## Table of longitudinal speed of sound, elastic constant C13 and transverse speed of sound for crystals of space group I-4m2

This table contains calculated longitudinal speed of sound, elastic constant C13 and transverse speed of sound for 16 crystals of space group I-4m2. Method: MACE-MPA-0+D3(BJ). Program: MACE. Mean atomic mass: obtained from the formula, not computed.

```
crystal	longitudinal speed of sound (km/s)	C13 (GPa)	mean atomic mass (u)	transverse speed of sound (km/s)
ScTaO4	6.384	121	48	3.0
In3AsP2	4.544	58	80	2.3
In5AsP4	4.656	59	77	2.3
Ga3AsP2	5.509	64	58	3.0
ZrHfGe2O8	6.988	142	45	3.5
LaTaGe2O8	6.502	132	49	3.2
ScNbSiGeO8	8.247	141	31	4.1
ScTaSi2O8	8.038	137	34	4.3
Hf2SiSnO8	6.261	141	53	2.8
LaTaSiGeO8	7.037	138	46	3.6
Al3AsP2	7.323	84	36	3.8
LuNbSi2O8	7.686	136	38	4.1
LaTaSi2O8	7.008	127	42	3.5
In5SbAs2P2	4.096	51	91	2.0
AlGa4As5	5.032	61	68	2.7
ZrHfSiGeO8	7.360	144	42	3.8
```

The table shows a tendency for the longitudinal speed of sound to be higher in crystals whose elastic constant C13 is higher. The tendency does not hold in every case. Compare Hf2SiSnO8 and Al3AsP2: the former has the higher elastic constant C13 (141 GPa against 84 GPa), but its longitudinal speed of sound is lower (6.261 km/s against 7.323 km/s). The series Al3AsP2 84 GPa, Ga3AsP2 64 GPa, In3AsP2 58 GPa shows the elastic constant C13 falling at each step as the varied element moves down its group.